**Results for crystals that contain arsenic: formation energy, mean nearest-neighbour distance and shear modulus**

For 12 crystals that contain arsenic, the formation energy, mean nearest-neighbour distance and shear modulus were calculated with PET-OMat-S using UPET 0.3.1. The results are collected in the following table.

```
crystal,formation energy (eV/atom),mean nearest-neighbour distance (Å),shear modulus (GPa)
GaB3Sb2AsP (Pm),0.2326,2.153,62
Al2InB3Sb3As3 (Cm),0.2946,2.310,31
WMoAs2P2 (Cm),-0.2834,2.378,101
Al2GaIn3As3P3 (P31m),-0.3075,2.503,32
Al2In4As3P3 (Cm),-0.3192,2.521,32
AlGaInAs3 (Imm2),-0.3330,2.525,33
GaIn2SbAsP (Pm),-0.1504,2.576,23
Al2In3SbAs4 (R3m),-0.2404,2.600,26
BaNiPdAs2 (P2/m),-0.6809,2.626,24
Ga2In4Sb3As3 (Pmn2_1),-0.1686,2.650,24
Al4In4Sb5As3 (P3m1),-0.1567,2.675,22
Ba4MgZnAs4 (I222),-0.9817,2.927,18
```

The highest shear modulus in the table belongs to WMoAs2P2 (101 GPa), whereas the lowest shear modulus is found for Ba4MgZnAs4 (18 GPa). The mean nearest-neighbour distance and the shear modulus show a broad tendency to run in opposite directions. Crystals with a larger mean nearest-neighbour distance mostly have a lower shear modulus. The trend does not hold for all pairs. The mean nearest-neighbour distance of AlGaInAs3 is larger than that of Al2InB3Sb3As3 (2.525 Å against 2.310 Å), but its shear modulus is higher (33 GPa against 31 GPa). Separating out the 5 crystals that contain phosphorus gives a mean shear modulus of 50 GPa for this subset and 25 GPa for the others.